## Films with (11-20) faces that contain arsenic: band gap and mean nearest-neighbour distance

Listed are 20 films with (11-20) faces that contain arsenic with their band gap and mean nearest-neighbour distance, as calculated with r2SCAN in the unnamed code.

```
crystal,crystal structure,film,band gap (eV),mean nearest-neighbour distance (Å)
RbPb2AsBr2(11-20),P-6m2,8.6 Å,1.04,3.023
CsCd4As3(11-20),R-3m,6.7 Å,0.29,2.784
SrMg2As2(11-20),P-3m1,4.4 Å,1.78,2.675
AlIn4Sb3As2(11-20),R3m,4.5 Å,1.60,2.630
In5Sb2AsP2(11-20),R3m,6.5 Å,0.70,2.628
Hf4BiAsP2(11-20),P-6m2,7.5 Å,0.00,2.570
ZnInAsTe(11-20),R3m,8.6 Å,1.42,2.523
In3AsP2(11-20),P3m1,4.2 Å,2.03,2.510
Al3SbAs2(11-20),P3m1,8.3 Å,1.25,2.469
Ga2In3As3P2(11-20),R3m,6.2 Å,0.74,2.469
GaAlAs2(11-20),P3m1,16.0 Å,1.48,2.435
AlGa2SbAs2(11-20),P3m1,4.1 Å,1.81,2.431
Ga2AsP(11-20),R3m,9.8 Å,1.14,2.364
AlGa2AsP2(11-20),P3m1,7.9 Å,1.50,2.348
CoNiAs2(11-20),P-3m1,5.4 Å,0.00,2.274
Ga2BSbAs2(11-20),P3m1,9.7 Å,0.84,2.273
In2AsN(11-20),P3m1,7.7 Å,0.55,2.236
Ga2In2SbAsN2(11-20),–,"7 Å, Sb at the surface",0.25,2.174
AlGaAsN(11-20),P3m1,5.4 Å,0.86,1.994
CoAs2O6(11-20),P-31m,7.2 Å,1.12,1.801
```

Of the crystals listed, RbPb2AsBr2(11-20) has the largest mean nearest-neighbour distance (3.023 Å) and CoAs2O6(11-20) the smallest mean nearest-neighbour distance (1.801 Å). No clear link between the band gap and the mean nearest-neighbour distance appears here.